**Calculated substitution energy and density of states near the Fermi level for tungsten-doped crystals**

Scope: 9 tungsten-doped crystals. Quantities: substitution energy and density of states near the Fermi level. All were calculated with r2SCAN in VASP.

<table>
<tr><th>crystal</th><th>crystal structure</th><th>defect</th><th>substitution energy (eV)</th><th>DOS within 0.4 eV of the Fermi level (states/eV per atom)</th></tr>
<tr><td>CrIr3</td><td>Cu3Au type</td><td>W-doped, cell of 32 atoms</td><td>−0.434</td><td>0.697</td></tr>
<tr><td>MoSi2</td><td>I4/mmm</td><td>W-doped, cell of 27 atoms</td><td>0.466</td><td>0.094</td></tr>
<tr><td>MoAs</td><td>P6_3/mmc</td><td>W-doped, cell of 32 atoms</td><td>0.799</td><td>0.449</td></tr>
<tr><td>Sc7P3</td><td>P6_3mc</td><td>W-doped, cell of 40 atoms</td><td>1.003</td><td>0.790</td></tr>
<tr><td>TiC</td><td>rock salt</td><td>W-doped, cell of 32 atoms</td><td>1.154</td><td>0.185</td></tr>
<tr><td>Zr3NbC2N2</td><td>R-3m</td><td>W-doped, cell of 32 atoms</td><td>1.573</td><td>0.297</td></tr>
<tr><td>Ta2NbC3</td><td>P-3m1</td><td>W-doped, cell of 24 atoms</td><td>1.890</td><td>0.307</td></tr>
<tr><td>Zr2TaC2N</td><td>I4/mmm</td><td>W-doped, cell of 30 atoms</td><td>2.557</td><td>0.282</td></tr>
<tr><td>NaSn5</td><td>P-42_1m</td><td>W-doped, cell of 24 atoms</td><td>4.778</td><td>0.360</td></tr>
</table>

In this table the substitution energy and the density of states near the Fermi level show no clear relation.